### Elastic constant C11, density and elastic constant C12 of crystals that contain thallium

Below are the elastic constant C11, density and elastic constant C12 of 15 crystals that contain thallium. Each value was computed with r2SCAN in VASP 6.6.1.

```
crystal	C11 (GPa)	density (g/cm³)	C12 (GPa)
InTlS2 (I4/mcm)	50.10	6.09	16
MnTlF3 (cubic perovskite)	127.59	6.92	53
AlTlAsP (P3m1)	111.68	5.61	45
YTl3 (Cu3Au type)	72.55	10.98	45
CaTl3 (Cu3Au type)	50.10	9.64	30
LuTlSe2 (R-3m)	82.47	7.94	22
KTlI2 (P-3m1)	18.32	4.64	12
Ti3TlN (Pm-3m)	168.73	8.14	163
TlAs (zinc blende)	63.56	7.54	37
TlCuO2 (P-4m2)	162.79	8.70	121
TlAgS2 (I-42d)	63.27	6.08	50
TlMo3N (Pm-3m)	467.65	11.49	133
YTlSe2 (R-3m)	80.00	6.43	23
Y3TlP4 (Pm-3m)	177.43	5.33	37
CaTlF3 (cubic perovskite)	125.06	5.67	26
```

- TlMo3N has the highest elastic constant C11 in the table (467.65 GPa). The lowest elastic constant C11 is found for KTlI2 (18.32 GPa).
- There is a general tendency for the elastic constant C11 to be higher where the elastic constant C12 is higher.
- The tendency does not hold for TlAgS2 and CaTlF3. The elastic constant C12 of TlAgS2, 50 GPa, is higher than that of CaTlF3, 26 GPa, but its elastic constant C11, 63.27 GPa, is lower than the 125.06 GPa of CaTlF3.